Here are lattice parameter c and formation energy for 12 crystals with the wurtzite structure. The calculations used MACE-MPA-0+D3(BJ) and were carried out in MACE.

```
crystal  c (Å)  formation energy (eV/atom)
AgI      7.598                     -0.4170
AuI      7.174                     -0.1013
GaSb     7.057                     -0.1169
CuI      6.966                     -0.3133
CdS      6.801                     -0.6845
ZnSe     6.574                     -0.6867
BeSe     5.987                     -0.7773
CdO      5.713                     -1.1485
BeS      5.638                     -1.1353
SiC      5.048                     -0.3136
AlN      4.964                     -1.5533
BeO      4.392                     -2.9076
```

The lattice parameters c mostly follow the formation energies. A crystal with a higher formation energy usually has a larger lattice parameter c. SiC and ZnSe are one exception to this. The formation energy of SiC is higher (-0.3136 eV/atom against -0.6867 eV/atom). Its lattice parameter c is smaller (5.048 Å against 6.574 Å). The series CuI -0.3133 eV/atom, AgI -0.4170 eV/atom, AuI -0.1013 eV/atom replaces one element by the next one down its group. The formation energy does not follow a single direction.